Table of density of states near the Fermi level, distance to the site's neighbours and change in volume per atom for point defects in crystals that contain tungsten

This entry records density of states near the Fermi level, distance to the site's neighbours and change in volume per atom of 11 point defects in crystals that contain tungsten. The values were calculated with PBE+D3(BJ), using GPAW 26.7.0.

<table>
<tr><th>crystal</th><th>crystal structure</th><th>defect</th><th>DOS within 0.4 eV of the Fermi level (states/eV per atom)</th><th>mean distance to neighbours (Å)</th><th>change in volume (%)</th></tr>
<tr><td>W2SnS6</td><td>P3m1</td><td>Se-doped, cell of 36 atoms</td><td>0.1</td><td>2.5600</td><td>0.5</td></tr>
<tr><td>NbW2MoSe8</td><td>Pmm2</td><td>Cl-doped, cell of 24 atoms</td><td>0.3</td><td>2.4736</td><td>-1.7</td></tr>
<tr><td>TaWMo2Se8</td><td>P-6m2</td><td>25% Sb</td><td>0.3</td><td>2.7675</td><td>2.9</td></tr>
<tr><td>TaW3S8</td><td>P-6m2</td><td>12.5% Sb</td><td>0.3</td><td>2.9035</td><td>2.5</td></tr>
<tr><td>NbWS4</td><td>P-6m2</td><td>Cr-doped, cell of 24 atoms</td><td>0.3</td><td>2.3442</td><td>-1.9</td></tr>
<tr><td>TaWTeS3</td><td>P3m1</td><td>16.7% N</td><td>0.3</td><td>2.0796</td><td>-4.3</td></tr>
<tr><td>NbWSe2S2</td><td>P-6m2</td><td>Ta-doped, cell of 24 atoms</td><td>0.4</td><td>2.5635</td><td>0.2</td></tr>
<tr><td>WMoTe4</td><td>P2_1/m</td><td>12.5% P</td><td>0.4</td><td>2.4858</td><td>-3.2</td></tr>
<tr><td>VWSe4</td><td>P-6m2</td><td>Nb-doped, cell of 24 atoms</td><td>0.4</td><td>2.5650</td><td>0.6</td></tr>
<tr><td>VWTe2S2</td><td>P3m1</td><td>25% Br</td><td>0.5</td><td>2.7046</td><td>-1.5</td></tr>
<tr><td>NbWSe4</td><td>P-6m2</td><td>Ga-doped, cell of 24 atoms</td><td>0.6</td><td>2.6108</td><td>2.3</td></tr>
</table>

At the top of the range in distance to the site's neighbours stood TaW3S8 with 12.5% Sb with 2.9035 Å, and at the bottom TaWTeS3 with 16.7% N with 2.0796 Å. On the whole, a larger distance to the site's neighbours went with a larger change in volume per atom in this table. VWTe2S2 with 25% Br and Se-doped W2SnS6 did not fit the tendency. VWTe2S2 with 25% Br had the larger distance to the site's neighbours, 2.7046 Å against 2.5600 Å, and still the smaller change in volume per atom, -1.5 % against 0.5 %.